For 16 crystals of space group P2_1/c that contain oxygen, band gap and volume per atom were calculated with PBE, using VASP. The table gives the results. The mean atomic mass is not a calculated result. It follows from the formula.

| crystal | band gap (eV) | volume per atom (Å³) | mean atomic mass (u) |
|---|---|---|---|
| La2ScInO6 | 3.51 | 14.03 | 53.4 |
| La2LuYO6 | 4.45 | 15.08 | 63.8 |
| TiSnO4 | 1.81 | 10.65 | 38.4 |
| Sr2Bi2O5 | 2.21 | 17.96 | 74.8 |
| Na2ZnO2 | 1.45 | 13.64 | 28.7 |
| Mg3As2O8 | 3.66 | 13.85 | 27.0 |
| MgSiO3 | 4.64 | 10.77 | 20.1 |
| SiS2O6 | 5.21 | 12.66 | 20.9 |
| ZrTiO4 | 2.12 | 11.84 | 33.8 |
| Sr2ZnWO6 | 3.12 | 12.96 | 52.0 |
| Ca2VInO6 | 0.00 | 12.36 | 34.2 |
| TiGeO4 | 1.47 | 10.23 | 30.7 |
| LuTaO4 | 3.76 | 12.61 | 70.0 |
| Sr2ZrHfO6 | 3.84 | 14.02 | 54.1 |
| TiSiO4 | 1.48 | 9.30 | 23.3 |
| HfB2O5 | 4.45 | 8.65 | 35.0 |

No clear link between volume per atom and band gap appears here. Of the crystals listed, 4 contain titanium. For them the band gap averages 1.72 eV. The remaining crystals average 3.36 eV. The volume per atom of Na2ZnO2 (13.64 Å³) hardly differs from that of Mg3As2O8 (13.85 Å³). Their band gap, at 1.45 eV and 3.66 eV, differs a good deal.